# Calculated gap between filled and empty levels and maximum atomic spin moment for point defects in crystals that contain silicon

The table below lists the gap between filled and empty levels and maximum atomic spin moment of 13 point defects in crystals that contain silicon, all calculated with r2SCAN in VASP. Before these calculations, each structure was relaxed with another method, LDA.

```
crystal,crystal structure,defect,gap between filled and empty levels (eV),max. spin moment of an atom (μB)
SiGeSnN4,P2_1/m,"Ge vacancy, cell of 27 atoms",0.00,0.70
SnSiO4,Cmmm,"Si vacancy, cell of 23 atoms",0.00,0.53
SiGeSn2O8,Cmm2,"Sn vacancy (site 1 of 2), cell of 23 atoms",0.00,0.50
Mg2SiSnN4,I-4,"N interstitial, cell of 33 atoms",1.43,0.42
Si2GeN4,P2_1/m,"C-doped, cell of 28 atoms",1.15,0.40
Si3N4,P31c,"C-doped, cell of 28 atoms",1.73,0.39
Si3Ge3N8,P-6,"N interstitial, cell of 29 atoms",1.40,0.36
SiO2,P3_221,"B-doped, cell of 27 atoms",0.12,0.21
SiGeN2O,Cm,"N vacancy (next to 2 Ge and 1 Si), cell of 29 atoms",0.79,0.20
SiGeO4,Pc,"Ga-doped, cell of 24 atoms",0.00,0.20
Si5GeN8,I-4,"Bi-doped, cell of 28 atoms",0.22,0.15
Ag2SiTeO6,R3,"Bi-doped, cell of 40 atoms",0.00,0.14
La2Si3O9,P6_3/m,"Ga-doped, cell of 28 atoms",0.00,0.12
```

The 7 crystals that contain nitrogen have a mean gap between filled and empty levels of 0.96 eV, while the rest average 0.02 eV. In this table, the gap between filled and empty levels and the maximum atomic spin moment show no clear relation to each other.